Calculated elastic constant C12 and minimum optical phonon frequency for crystals that contain boron

We calculated the elastic constant C12 and minimum optical phonon frequency of 7 crystals that contain boron with MACE-MPA-0, using MACE 0.3.16. The results are collected in the table.

| crystal | structure | C12 (GPa) | min. optical phonon at Γ (cm⁻¹) |
|---|---|---|---|
| LaIn2BO6 | R32 | 117 | −75.8 |
| AlGaB2As4 | P-42m | 57 | 88.7 |
| ReMoB2 | I4_1md | 279 | 90.1 |
| Sc2Hf3BC4 | R3m | 116 | 66.6 |
| LaCo2BO6 | R32 | 185 | −110.8 |
| TiTaB2 | R-3m | 129 | 205.8 |
| ZrHgB2O6 | R-3 | 104 | 87.0 |

Of the crystals in the table, TiTaB2 had the highest minimum optical phonon frequency (205.8 cm⁻¹) and LaCo2BO6 the lowest minimum optical phonon frequency (−110.8 cm⁻¹). We found no clear connection between the minimum optical phonon frequency and the elastic constant C12 of these crystals. The minimum optical phonon frequency hardly separated AlGaB2As4 (88.7 cm⁻¹) from ReMoB2 (90.1 cm⁻¹). The elastic constant C12 did: 57 GPa for AlGaB2As4, 279 GPa for ReMoB2. We split the table into the 3 crystals that contain oxygen and the rest. Their mean minimum optical phonon frequencies were −33.2 cm⁻¹ and 112.8 cm⁻¹.

Frequencies listed as negative in the table were imaginary frequencies. Wherever one appeared, the structure was not stable in the form that was calculated.